**Formation energy, volume per atom and density of crystals of four elements**

Calculation setup: LDA, code VASP. The table gives formation energy, volume per atom and density for 8 crystals of four elements.

```
crystal      structure  formation energy (eV/atom)  volume per atom (Å³)  density (g/cm³)
In2B2As3P          R3m                      0.2773                  19.2             5.48
Sc2TaNbO8           P2                     -3.5467                  11.3             6.03
AlGaAg2O4         R-3m                     -1.9344                  11.1             7.04
Na4TaNb3O12      Im-3m                     -2.8784                  12.0             5.13
Li3ZnPt3Sn        Pmm2                     -0.4928                  14.4            11.41
SrCaSn2O6         Pmma                     -2.6305                  12.6             6.08
AlInBiP             Pm                     -0.0698                  27.6             5.74
MgGe2SnO7           C2                     -2.1940                  12.1             5.00
```

Sorting by formation energy roughly sorts by volume per atom as well, with a higher formation energy usually meaning a larger volume per atom. The tendency breaks for AlGaAg2O4 and Na4TaNb3O12. Although the formation energy of AlGaAg2O4 (-1.9344 eV/atom) is higher than that of Na4TaNb3O12 (-2.8784 eV/atom), the volume per atom of AlGaAg2O4 (11.1 Å³) is smaller than that of Na4TaNb3O12 (12.0 Å³). Mean formation energy: -2.6368 eV/atom for the 5 crystals that contain oxygen, -0.0951 eV/atom for the remaining ones.

With LDA, volumes are usually a bit smaller than measured. The densities are a bit high as a result.